Listed below are 12 films that contain titanium. For each, the minimum direct gap and ionisation energy were obtained by calculation with PBE in CP2K.

```
crystal,crystal structure,film,minimum direct gap (eV),ionisation energy (eV)
Sr2ZrTiO6(100),I4/m,5.7 Å,3.5,5.4
TiWO4(001),P2/c,4.9 Å,1.0,5.3
MgTiO3(0001),R-3,9.4 Å,2.5,4.3
ZrHfTi2O8(010),Imm2,10.1 Å,1.8,7.2
Sr3Ca3Ti6S4O14(100),–,"8 Å, S at the surface",1.4,7.1
TiSiO4(010),Cmmm,9.6 Å,0.5,7.5
LaTiTaO6(11-20),P312,7.9 Å,2.7,6.6
SrCaTi2O6(100),–,"8 Å, O at the surface",2.4,6.2
SrTiO3(100),I4/mcm,11.0 Å,2.5,6.3
Sr3Ca3Ti6Se4O14(100),–,"8 Å, Se at the surface",0.9,6.8
HfTiO4(010),P2_1/m,5.5 Å,3.7,7.5
ZrTiO4(100),C2/m,15.4 Å,2.1,6.0
```

A relation between the minimum direct gap and the ionisation energy is not apparent from these data.